Young's modulus, maximum zone-centre phonon frequency without LO shift and elastic constant C13 of crystals of three elements

Using GPAW with LDA, the Young's modulus, maximum zone-centre phonon frequency without LO shift and elastic constant C13 were calculated for 13 crystals of three elements, and the results are collected in the table below.

| crystal | Young's modulus (GPa) | max. phonon at Γ, no LO shift (cm⁻¹) | C13 (GPa) |
|---|---|---|---|
| HfTaC2 (P4/mmm) | 555 | 657.80 | 118.3 |
| YScN2 (P4/mmm) | 360 | 537.46 | 94.6 |
| InB3P4 (I-42m) | 238 | 737.65 | 84.0 |
| Al2NiCu (P4/mmm) | 190 | 367.18 | 143.6 |
| HfGeO4 (I-4m2) | 170 | 765.12 | 154.1 |
| Al3As2P (P3m1) | 110 | 432.74 | 42.9 |
| Al3Sb2As (I-4m2) | 83 | 351.10 | 43.7 |
| NaCuS (P4/nmm) | 80 | 281.86 | 42.1 |
| In3SbAs2 (I-4m2) | 67 | 210.86 | 44.7 |
| MgZn2Se3 (I-4m2) | 64 | 329.82 | 53.8 |
| LiAuSn2 (P-3m1) | 49 | 413.23 | 21.6 |
| NaSnAs (P6_3mc) | 48 | 225.15 | 19.5 |
| BaNaAs (P-6m2) | 37 | 243.10 | 9.6 |

Of the crystals in the table, HfTaC2 has the highest Young's modulus, at 555 GPa, and BaNaAs has the lowest Young's modulus, at 37 GPa. The Young's modulus and the elastic constant C13 seem to follow each other: in most cases, a crystal with a higher Young's modulus also has a higher elastic constant C13. YScN2 and HfGeO4 go against this tendency. YScN2 has the higher Young's modulus of the two (360 GPa against 170 GPa), but its elastic constant C13 (94.6 GPa) is lower than that of HfGeO4 (154.1 GPa). A further exception is Al3As2P. Its Young's modulus is higher than that of MgZn2Se3 (110 GPa compared with 64 GPa), yet its elastic constant C13 (42.9 GPa) is lower than that of MgZn2Se3 (53.8 GPa). Taking only the 5 crystals that contain arsenic, the mean Young's modulus comes out as 69 GPa, compared with 213 GPa for the remaining ones.